The table lists the minimum optical phonon frequency, band gap and Poisson's ratio of 17 crystals of four elements, calculated with PBEsol in VASP.

```json
[
  {"crystal": "LiInCd2Se4", "structure": "I-42m", "min. optical phonon at Γ (cm⁻¹)": 49.01, "band gap (eV)": 1.114, "Poisson's ratio": 0.3454},
  {"crystal": "ZnCdNiSn", "structure": "P3m1", "min. optical phonon at Γ (cm⁻¹)": 98.59, "band gap (eV)": 0.000, "Poisson's ratio": 0.3740},
  {"crystal": "Sc2SiGeO7", "structure": "Cm", "min. optical phonon at Γ (cm⁻¹)": 110.73, "band gap (eV)": 4.469, "Poisson's ratio": 0.3247},
  {"crystal": "CaHfZnIr", "structure": "F-43m", "min. optical phonon at Γ (cm⁻¹)": 80.31, "band gap (eV)": 0.000, "Poisson's ratio": 0.3660},
  {"crystal": "Hf2TiCN2", "structure": "P3m1", "min. optical phonon at Γ (cm⁻¹)": 105.49, "band gap (eV)": 0.000, "Poisson's ratio": 0.2208},
  {"crystal": "Cd2MoSiO7", "structure": "Cm", "min. optical phonon at Γ (cm⁻¹)": 69.44, "band gap (eV)": 2.280, "Poisson's ratio": 0.3517},
  {"crystal": "Ba2MgSO6", "structure": "Fm-3m", "min. optical phonon at Γ (cm⁻¹)": 145.96, "band gap (eV)": 1.511, "Poisson's ratio": 0.2650},
  {"crystal": "Hf2NbC2N", "structure": "I4mm", "min. optical phonon at Γ (cm⁻¹)": 134.76, "band gap (eV)": 0.000, "Poisson's ratio": 0.2173},
  {"crystal": "LiZnPtSn", "structure": "F-43m", "min. optical phonon at Γ (cm⁻¹)": 120.85, "band gap (eV)": 0.000, "Poisson's ratio": 0.3769},
  {"crystal": "Si2GeSnO8", "structure": "Cmm2", "min. optical phonon at Γ (cm⁻¹)": 164.64, "band gap (eV)": 2.393, "Poisson's ratio": 0.2515},
  {"crystal": "Mg2AlCuSe4", "structure": "I-42m", "min. optical phonon at Γ (cm⁻¹)": 60.35, "band gap (eV)": 1.380, "Poisson's ratio": 0.3491},
  {"crystal": "MgScSe2I", "structure": "P2/m", "min. optical phonon at Γ (cm⁻¹)": -103.34, "band gap (eV)": 1.037, "Poisson's ratio": 0.3167},
  {"crystal": "Al3BAsP3", "structure": "Pmm2", "min. optical phonon at Γ (cm⁻¹)": 79.15, "band gap (eV)": 0.642, "Poisson's ratio": 0.2704},
  {"crystal": "Pb4TeSe2S", "structure": "C2/m", "min. optical phonon at Γ (cm⁻¹)": 33.13, "band gap (eV)": 0.313, "Poisson's ratio": 0.2672},
  {"crystal": "AlNiCuRh", "structure": "Pmm2", "min. optical phonon at Γ (cm⁻¹)": 146.46, "band gap (eV)": 0.000, "Poisson's ratio": 0.3440},
  {"crystal": "Al2AgAsSe2", "structure": "I-4m2", "min. optical phonon at Γ (cm⁻¹)": 38.55, "band gap (eV)": 0.783, "Poisson's ratio": 0.3434},
  {"crystal": "YMg2SbC", "structure": "P4/mmm", "min. optical phonon at Γ (cm⁻¹)": 71.10, "band gap (eV)": 0.000, "Poisson's ratio": 0.1857}
]
```

In this table, the minimum optical phonon frequency and the Poisson's ratio show no clear relation. Crystals that contain selenium, 5 in this table, reach a mean minimum optical phonon frequency of 15.54 cm⁻¹, while the others average 110.62 cm⁻¹. Ba2MgSO6 and AlNiCuRh have nearly the same minimum optical phonon frequency (145.96 cm⁻¹ and 146.46 cm⁻¹) but clearly different Poisson's ratios (0.2650 and 0.3440). The minimum optical phonon frequency ranges from -103.34 cm⁻¹ for MgScSe2I to 164.64 cm⁻¹ for Si2GeSnO8. A negative value among the phonon frequencies signals an imaginary frequency. It follows that this form of the structure is not stable.